## Exercise: comparing density of states near the Fermi level and surface energy across films with (010) faces that contain tungsten

Using PBEsol as implemented in GPAW 26.7.0, the density of states near the Fermi level and surface energy were calculated for 9 films with (010) faces that contain tungsten. The results are shown below.

| crystal | crystal structure | film | DOS within 0.2 eV of the Fermi level (states/eV per atom) | surface energy (J/m²) |
|---|---|---|---|---|
| WMo4C5(010) | Amm2 | 7.2 Å | 0.46 | 3.76 |
| ReW3(010) | Immm | 4.4 Å | 0.85 | 3.22 |
| Co2W2BP(010) | Pmn2_1 | 17.5 Å | 0.75 | 3.03 |
| AgW3(010) | Cmmm | 6.6 Å | 0.88 | 2.72 |
| WMoSi4(010) | Cmmm | 15.7 Å | 0.32 | 2.72 |
| TaWSi4(010) | Cmmm | 4.0 Å | 1.09 | 2.50 |
| RuWP2(010) | Pmn2_1 | 5.8 Å | 0.53 | 2.37 |
| W3Si5Ge(010) | Cm | 4.6 Å | 0.47 | 2.32 |
| TiAl4W(010) | Amm2 | 5.7 Å | 0.82 | 1.94 |

Of the crystals in the table, WMo4C5(010) has the highest surface energy, 3.76 J/m², and TiAl4W(010) the lowest, 1.94 J/m². Knowing the surface energy of a crystal here tells us little about its density of states near the Fermi level.